## Minimum direct gap and electronic permittivity for a set of crystals of space group Fm-3m

The table below gives minimum direct gap and electronic permittivity for 8 crystals of space group Fm-3m, calculated with PBE using VASP 6.6.1. The mean atomic mass is included for reference. It follows from the formula and involves no calculation of the crystal.

```
crystal     mean atomic mass (u)  minimum direct gap (eV)  electronic relative permittivity
SrTi2PbO6                   48.7                      1.9                             7.445
RbKMg2F6                    28.7                      6.9                             2.111
Cs2NaLuCl6                  67.6                      5.3                             2.712
NaLaTi2O6                   35.4                      1.8                             6.594
Ba2MgWO6                    57.9                      2.9                             4.508
Rb2TeI6                    117.8                      1.7                             4.990
Cs2RbYCl6                   65.3                      5.0                             2.468
Cs2AgSbCl6                  70.8                      2.4                             4.315
```

As a rule, the minimum direct gap is smaller where the electronic permittivity is higher. This is a tendency, not a strict law. Compare SrTi2PbO6 with Rb2TeI6. Although SrTi2PbO6 has the higher electronic permittivity (7.445, against 4.990), its minimum direct gap of 1.9 eV is larger than the 1.7 eV of Rb2TeI6. The electronic permittivity ranges from 2.111 for RbKMg2F6 to 7.445 for SrTi2PbO6.